## Table of Fermi velocity and density of states near the Fermi level for crystals of the CsCl type

For 17 crystals of the CsCl type, the Fermi velocity and density of states near the Fermi level below were calculated with r2SCAN using VASP 6.6.1. Structures had been relaxed with PBE before these calculations. Unlike the other columns, the mean atomic mass comes from the formula alone.

| crystal | mean Fermi velocity (×10⁵ m/s) | DOS within 0.2 eV of the Fermi level (states/eV per atom) | mean atomic mass (u) |
|---|---|---|---|
| LuAu | 7.68 | 0.47 | 186 |
| LaHg | 3.19 | 1.36 | 170 |
| GaNi | 7.44 | 0.43 | 64 |
| FeRu | 3.23 | 1.10 | 78 |
| CoPd | 4.10 | 0.75 | 83 |
| ZnNi | 4.45 | 0.58 | 62 |
| AlCo | 3.15 | 0.38 | 43 |
| ZnCu | 13.27 | 0.24 | 64 |
| GaBi | 12.29 | 0.53 | 139 |
| CuPt | 3.29 | 0.96 | 129 |
| BeNi | 4.56 | 0.47 | 34 |
| AlCu | 9.15 | 0.31 | 45 |
| AgPb | 11.39 | 0.35 | 158 |
| YCu | 6.22 | 0.56 | 76 |
| LaZn | 4.07 | 1.01 | 102 |
| ScRu | 5.58 | 0.84 | 73 |
| CoRh | 5.24 | 0.66 | 81 |

The density of states near the Fermi level is highest for LaHg and lowest for ZnCu, at 1.36 states/eV per atom and 0.24 states/eV per atom. As a rule, the density of states near the Fermi level is lower where the Fermi velocity is higher. ScRu is an exception: its Fermi velocity is higher than that of AlCo (5.58 ×10⁵ m/s against 3.15 ×10⁵ m/s), yet its density of states near the Fermi level is higher (0.84 states/eV per atom against 0.38 states/eV per atom). With almost equal Fermi velocity, 3.19 ×10⁵ m/s for LaHg and 3.15 ×10⁵ m/s for AlCo, the two differ clearly in density of states near the Fermi level: 1.36 states/eV per atom against 0.38 states/eV per atom.